# Density of states near the Fermi level and volume per atom of crystals that contain tin

This entry collects density of states near the Fermi level and volume per atom of 20 crystals that contain tin. We calculated everything with PBEsol, using VASP.

```
crystal            DOS within 0.2 eV of the Fermi level (states/eV per atom)  volume per atom (Å³)
Co5AuSn2 (Amm2)                                                        1.345                  13.3
CoNiCuSn (F-43m)                                                       0.870                  12.8
Y3Mg2Sn (P-3m1)                                                        0.741                  25.8
InSn3 (Fm-3m)                                                          0.582                  26.3
MnSn (P2_13)                                                           0.561                  16.4
FeSn2 (I4/mcm)                                                         0.535                  18.1
AlSn3N (Pm-3m)                                                         0.488                  20.8
AgSn2 (I4/mmm)                                                         0.389                  22.9
In2Ag2Au3Sn3 (Pm)                                                      0.387                  22.0
NiAu3Sn4 (P2/m)                                                        0.371                  20.9
Ag3Sn4 (Amm2)                                                          0.366                  22.2
Sr3Al2Sn2 (Immm)                                                       0.316                  30.9
Ca2NbSnO6 (I4/m)                                                       0.315                  12.8
Cu3Ag2AuSn2 (Pm)                                                       0.272                  16.1
Ag3Sn (Pmmn)                                                           0.262                  18.2
PdSn (Pnma)                                                            0.239                  19.0
Si2Sn3Pb3 (P3m1)                                                       0.233                  32.8
CdSnPbTe3 (I4mm)                                                       0.165                  30.6
MgSnO2 (P4/mmm)                                                        0.089                  13.4
Si2GeSn (R3m)                                                          0.072                  24.0
```

Of all crystals in the table, Co5AuSn2 has the highest density of states near the Fermi level (1.345 states/eV per atom) and Si2GeSn the lowest density of states near the Fermi level (0.072 states/eV per atom). We see no clear connection between volume per atom and density of states near the Fermi level for these crystals. For Co5AuSn2 and MgSnO2 the volume per atom is close, 13.3 Å³ against 13.4 Å³. The density of states near the Fermi level is not: 1.345 states/eV per atom against 0.089 states/eV per atom.